### Table of density and mean nearest-neighbour distance for crystals that contain bismuth

In this experiment the density and mean nearest-neighbour distance of 8 crystals that contain bismuth were computed with r2SCAN+D3(BJ), and VASP was used for all runs. The table collects the results.

\begin{tabular}{lrrr}
\hline
crystal & structure & density (g/cm³) & mean nearest-neighbour distance (Å) \\
\hline
Bi2Sb2Se3S3 & Cm & 6.227 & 2.80 \\
AgBiSCl2 & Cmcm & 5.888 & 2.64 \\
CsBi2 & cubic Laves & 7.988 & 3.63 \\
Bi3SbTe6 & Pm & 7.294 & 3.06 \\
Bi4Sb2Se3 & P-3m1 & 8.076 & 2.97 \\
Bi2TeI & R-3m & 7.292 & 3.10 \\
SrBiS2F & P4/nmm & 5.586 & 2.56 \\
Bi4TeSe3S2 & Cm & 7.238 & 2.89 \\
\hline
\end{tabular}

In most pairs of crystals, the one with the higher density also has the larger mean nearest-neighbour distance. Compare Bi4Sb2Se3 with Bi2TeI: although Bi4Sb2Se3 has the higher density, 8.076 g/cm³ as opposed to 7.292 g/cm³, its mean nearest-neighbour distance (2.97 Å) is smaller than that of Bi2TeI (3.10 Å). The density spans from 5.586 g/cm³ for SrBiS2F to 8.076 g/cm³ for Bi4Sb2Se3.